Results for crystals of space group Fm-3m: band gaps

The following table holds results for 6 crystals of space group Fm-3m, namely their band gaps. These were computed with PW91 in FLEUR MaX-R8.1. The crystal structures used here were relaxed beforehand with PBEsol. The mean atomic mass follows from the formula of each crystal, so it is known before any calculation is run.

| crystal | mean atomic mass (u) | band gap (eV) |
|---|---|---|
| BaSrZr2O6 | 50 | 3.322 |
| EuZn3 | 87 | 0.000 |
| Fe3Ge | 60 | 0.000 |
| In3Ge | 104 | 0.000 |
| Sr2TiSnO6 | 44 | 3.218 |
| Ba2ZrTiO6 | 51 | 2.411 |

Taken together, the 3 crystals in the table that contain oxygen have a mean band gap of 2.984 eV. For the other crystals, the mean is 0.000 eV. The mean atomic mass mostly runs against the band gap, so that a larger band gap tends to come with a lower mean atomic mass. Sr2TiSnO6 and BaSrZr2O6 are one counterexample. The band gap of BaSrZr2O6 (3.322 eV) is larger than that of Sr2TiSnO6 (3.218 eV), but the mean atomic mass of BaSrZr2O6 (50 u) is higher than that of Sr2TiSnO6 (44 u).

The calculations describe the crystals as given, but they do not establish that all of them can be made. Some have so far existed only on paper.